Using PBE in Quantum ESPRESSO, we calculated the volume per atom, density of states near the Fermi level and density of 9 crystals of space group P6/mmm, and the results are collected in the table below. Mean atomic masses come straight from the formulae rather than from the calculations.

| crystal | volume per atom (Å³) | DOS within 0.2 eV of the Fermi level (states/eV per atom) | density (g/cm³) | mean atomic mass (u) |
|---|---|---|---|---|
| HgBi2 | 30.726 | 0.5 | 11.1 | 206.18 |
| BaPt5 | 19.732 | 0.7 | 15.6 | 185.46 |
| LaPt5 | 18.971 | 0.7 | 16.3 | 185.72 |
| ZrP2 | 16.465 | 0.6 | 5.1 | 51.06 |
| LaNi5 | 14.384 | 1.0 | 8.3 | 72.06 |
| WSi2 | 14.118 | 0.4 | 9.4 | 80.00 |
| RbC8 | 13.773 | 0.2 | 2.4 | 20.17 |
| ZrCo3B2 | 10.317 | 0.5 | 7.8 | 48.27 |
| HfBe5 | 10.193 | 0.2 | 6.1 | 37.26 |

The volume per atom and the mean atomic mass move together for most of these crystals, a larger volume per atom generally coming with a higher mean atomic mass. The comparison of ZrP2 with WSi2 goes against the trend. With 16.465 Å³ to 14.118 Å³, ZrP2 has the larger volume per atom, but with 51.06 u to 80.00 u, its mean atomic mass is the lower of the two. No crystal in the table has a volume per atom above that of HgBi2, which comes to 30.726 Å³, and none falls below that of HfBe5, at 10.193 Å³. PBE usually gives volumes slightly larger than measured ones, and so densities that are slightly too low.